**Formation energy, mean nearest-neighbour distance and band gap of crystals that contain scandium**

For 9 crystals that contain scandium, the formation energy, mean nearest-neighbour distance and band gap were calculated with PBE in VASP and are given in the table.

| crystal | formation energy (eV/atom) | mean nearest-neighbour distance (Å) | band gap (eV) |
|---|---|---|---|
| Sc3GaB2N6 (Cm) | -0.9085 | 1.767 | 1.707 |
| Mg2ScVO6 (Cc) | -2.7214 | 1.900 | 2.215 |
| LuScTi2O6 (P-3m1) | -3.2178 | 2.034 | 0.000 |
| Ba3SrSc2Nb2O12 (P4mm) | -3.0737 | 2.178 | 0.622 |
| Sc2SnPbO6 (P4/mmm) | -1.9171 | 2.198 | 0.000 |
| Ca2ScAuO4 (P4/mmm) | -2.1263 | 2.231 | 0.000 |
| Rb2ScTa2O8 (P4/mmm) | -2.3231 | 2.267 | 0.000 |
| ScTaInC (P-6m2) | -0.4874 | 2.441 | 0.000 |
| ScAl2Ru3 (P-3m1) | -0.5899 | 2.618 | 0.000 |

The tendency is clear but not strict: a larger band gap usually means a smaller mean nearest-neighbour distance. An exception: Mg2ScVO6, with band gap 2.215 eV, has a mean nearest-neighbour distance of 1.900 Å, while Sc3GaB2N6, with band gap 1.707 eV, has 1.767 Å. So Mg2ScVO6 has the larger band gap, but its mean nearest-neighbour distance is larger.

As a rule, PBE yields band gaps below the measured ones.